The volume per atom, density and density of states near the Fermi level of 10 crystals that contain indium were determined by PBE calculations in VASP and are presented below. Unlike the other columns, the mean atomic mass is determined by the formula alone and not by the calculations.

| crystal | structure | volume per atom (Å³) | density (g/cm³) | mean atomic mass (u) | DOS within 0.2 eV of the Fermi level (states/eV per atom) |
|---|---|---|---|---|---|
| InB3P4 | R3m | 15.21 | 3.70 | 33.9 | 0.20 |
| Ti4AlInP2 | P-6m2 | 17.60 | 4.66 | 49.4 | 0.45 |
| InBAs2 | P3m1 | 21.13 | 5.41 | 68.9 | 0.17 |
| BaZrIn3Sn3 | P4mm | 27.37 | 7.05 | 116.1 | 0.61 |
| InAgSn2 | C2/m | 25.47 | 7.50 | 115.0 | 0.44 |
| ZnInNiSn | P3m1 | 19.70 | 7.54 | 89.4 | 0.46 |
| InBiTeO2 | I4mm | 19.75 | 8.13 | 96.7 | 0.20 |
| InNiCu | P3m1 | 14.79 | 8.87 | 79.0 | 0.52 |
| In3Pd2 | P-3m1 | 20.72 | 8.93 | 111.5 | 0.32 |
| HfIn3N4 | Pm-3m | 13.09 | 9.18 | 72.4 | 0.27 |

Crystals with a larger volume per atom tend to have a higher mean atomic mass. This tendency is not without exceptions. Although InBAs2 has the larger volume per atom (21.13 Å³ against 19.70 Å³ for ZnInNiSn), its mean atomic mass of 68.9 u is lower than that of ZnInNiSn, 89.4 u. Of all entries, BaZrIn3Sn3 shows the largest volume per atom, 27.37 Å³, whereas the volume per atom of HfIn3N4, 13.09 Å³, is the smallest. The densities given here may be slightly too low, since PBE usually yields volumes a little larger than measured.